Calculated values of the ionisation energy, band gap and electron affinity are reported for 8 films with (001) faces that contain oxygen. Quantum ESPRESSO was used throughout, with LDA as the method. The atomic positions and cell parameters had been optimized with PBE before these calculations were performed.

```
crystal        crystal structure                     film  ionisation energy (eV)  band gap (eV)  electron affinity (eV)
CO2(001)                P4_12_12                    8.5 Å                   9.438          5.517                   3.921
GeO2(001)               P4_32_12                    9.1 Å                   8.366          1.803                   6.562
SiO2(001)               P4_12_12                    5.3 Å                   8.216          3.281                   4.934
YNbO4(001)                  P2/c                   10.6 Å                   7.525          3.412                   4.113
Zr5Se2O8(001)                  –  14 Å, Se at the surface                   6.442          1.602                   4.840
ScAlO3(001)                 C2/m                   12.8 Å                   6.432          3.748                   2.683
Li2CO3(001)                 C2/c                   11.5 Å                   6.368          5.013                   1.355
ZrO2(001)                      –   14 Å, O at the surface                   6.282          3.017                   3.265
```

The electron affinity ranges from 1.355 eV for Li2CO3(001) to 6.562 eV for GeO2(001). A tendency for the ionisation energy to be higher in crystals whose electron affinity is larger can be seen in the table. Contrary to this tendency, SiO2(001) has a larger electron affinity than CO2(001) (4.934 eV against 3.921 eV), while its ionisation energy is lower (8.216 eV against 9.438 eV).